A data brief on point defects in crystals that contain magnesium: maximum shift of a host atom, defect formation energy and gap between filled and empty levels

The table below gives the maximum shift of a host atom, defect formation energy and gap between filled and empty levels of 17 point defects in crystals that contain magnesium, calculated with r2SCAN in VASP 6.6.1.

| crystal | crystal structure | defect | max. shift of a host atom (Å) | defect formation energy (eV) | gap between filled and empty levels (eV) |
|---|---|---|---|---|---|
| Mg2TiSiO6 | R3 | Mg-on-Ti antisite, cell of 40 atoms | 0.10 | 6.91 | 0.000 |
| Mg5ZnO6 | P31m | O vacancy (site 2 of 3), cell of 35 atoms | 0.02 | 6.82 | 2.274 |
| MgZnAl2Ga2O8 | Imm2 | O vacancy (next to 2 Al, 1 Ga and 1 Mg), cell of 27 atoms | 0.46 | 6.60 | 2.849 |
| MgTiO3 | C2/m | O vacancy (5-fold site), cell of 29 atoms | 0.07 | 6.57 | 0.731 |
| MgZn2O3 | I-4m2 | O vacancy (next to 2 Mg and 2 Zn), cell of 29 atoms | 0.27 | 5.21 | 2.335 |
| Mg3Zn5O8 | Imm2 | O vacancy (site 4 of 4), cell of 31 atoms | 0.32 | 4.63 | 2.198 |
| Mg2FeH6 | Fm-3m | Mg vacancy, cell of 35 atoms | 0.08 | 4.52 | 0.000 |
| Mg2Cd3Te5 | R3m | Te vacancy (site 2 of 5), cell of 29 atoms | 1.11 | 3.60 | 1.440 |
| MgSiAs2 | I-42d | Si interstitial, cell of 33 atoms | 0.71 | 3.22 | 1.061 |
| MgPb3Se4 | R-3m | Pb interstitial, cell of 33 atoms | 0.63 | 3.20 | 0.299 |
| MgZnTe2 | R3m | Te-on-Zn antisite (site 2 of 2), cell of 32 atoms | 0.37 | 2.76 | 0.707 |
| KMgBi | P4/nmm | Ar interstitial, cell of 25 atoms | 0.21 | 1.16 | 1.003 |
| MgZnO2 | P3m1 | He interstitial, cell of 37 atoms | 0.03 | 1.08 | 2.436 |
| LiMgAs | half-Heusler | Li-on-Mg antisite, cell of 48 atoms | 0.08 | 0.95 | 0.000 |
| MgIn4CdSe8 | F-43m | Mg-on-In antisite, cell of 28 atoms | 0.09 | -0.28 | 0.000 |
| MgZn2CdO4 | Pm | Li interstitial, cell of 33 atoms | 0.25 | -0.30 | 0.000 |
| Mg2ZnCdTe4 | Cm | Mg-on-Cd antisite, cell of 32 atoms | 0.04 | -0.97 | 1.973 |

In this table, the defect formation energy and the maximum shift of a host atom show no clear relation to each other. The largest maximum shift of a host atom in the table belongs to the Te vacancy in Mg2Cd3Te5, at 1.11 Å, and the smallest to the O vacancy in Mg5ZnO6, at 0.02 Å. Of the crystals listed, 3 contain tellurium. Their mean maximum shift of a host atom is 0.51 Å, compared with 0.24 Å for the others.

The energies refer to neutral defects, formed by exchanging atoms with the pure elements.